Values of minimum direct gap and electron affinity for films that contain nitrogen

This table lists the minimum direct gap and electron affinity of 19 films that contain nitrogen, calculated with HSE06@PBE in GPAW 26.7.0. For the structures, we relied on a prior relaxation with PBE.

| crystal | crystal structure | film | minimum direct gap (eV) | electron affinity (eV) |
|---|---|---|---|---|
| Ga2InN3(010) | Cm | 15.0 Å | 1.66 | 4.4 |
| AlGaIn2N4(010) | Cm | 6.7 Å | 1.97 | 4.3 |
| ZnGeN2(010) | Pna2_1 | 9.7 Å | 2.84 | 4.1 |
| InAlN2(100) | Pna2_1 | 8.6 Å | 2.13 | 4.1 |
| TaNO(001) | P2_1/c | 5.2 Å | 3.12 | 4.0 |
| GaN(110) | zinc blende | 6.4 Å | 2.73 | 4.0 |
| Al2GaInN4(100) | I-4 | 4.6 Å | 1.45 | 4.0 |
| Al5P4N(100) | Imm2 | 7.5 Å | 2.35 | 3.9 |
| BN(110) | zinc blende | 9.0 Å | 4.26 | 3.8 |
| SiGeN2O(010) | Cc | 11.4 Å | 3.76 | 3.8 |
| B2PN(11-20) | P3m1 | 7.2 Å | 2.07 | 3.4 |
| MgGeN2(100) | Pna2_1 | 13.9 Å | 2.58 | 3.2 |
| AlGaB2N4(11-20) | P3m1 | 4.3 Å | 2.77 | 3.1 |
| Mg2ZnSi3N6(010) | Cm | 13.8 Å | 2.51 | 3.0 |
| LiPN2(110) | I-42d | 8.1 Å | 4.39 | 2.7 |
| Ca2NF(11-20) | R-3m | 5.3 Å | 1.34 | 2.2 |
| Ca2NCl(11-20) | P-3m1 | 5.4 Å | 1.32 | 2.0 |
| Li4IN(11-20) | R-3m | 3.9 Å | 2.39 | 2.0 |
| CaCN2(11-20) | R-3m | 9.3 Å | 4.14 | 1.3 |

For this set, the minimum direct gap and the electron affinity look largely unrelated. The minimum direct gap hardly tells Al5P4N(100) and Li4IN(11-20) apart (2.35 eV against 2.39 eV). The electron affinity does, with 3.9 eV against 2.0 eV.

The largest electron affinity in the table belongs to Ga2InN3(010), at 4.4 eV, and the smallest electron affinity belongs to CaCN2(11-20), at 1.3 eV. The 3 crystals that contain calcium have a mean electron affinity of 1.8 eV, the others one of 3.6 eV.